Calculated values of mean nearest-neighbour distance, density of states near the Fermi level and work function for films that contain molybdenum

For 9 films that contain molybdenum, the mean nearest-neighbour distance, density of states near the Fermi level and work function were calculated with PBEsol, using GPAW, and are given in the following table.

```
crystal	crystal structure	film	mean nearest-neighbour distance (Å)	DOS within 0.2 eV of the Fermi level (states/eV per atom)	work function (eV)
W4Mo(0001)	R-3m	13.7 Å	2.63	0.564	4.3
TiMoSi4(110)	F222	8.1 Å	2.48	0.515	4.3
MoB(001)	Cmcm	4.6 Å	2.01	0.821	4.3
WMoSi4(110)	P4/mmm	6.8 Å	2.54	0.621	4.3
OsMo(11-20)	WC type	6.9 Å	2.58	1.007	4.4
Al5Mo(10-10)	P6_322	4.2 Å	2.63	0.670	4.4
GaMoAs(100)	I4mm	4.9 Å	2.52	0.565	4.7
MoSiAs(001)	–	8 Å, As at the surface	2.61	0.699	4.8
MoP2(010)	Cmc2_1	22.3 Å	2.27	0.217	4.9
```

Within this table, the density of states near the Fermi level and the mean nearest-neighbour distance show no clear relation.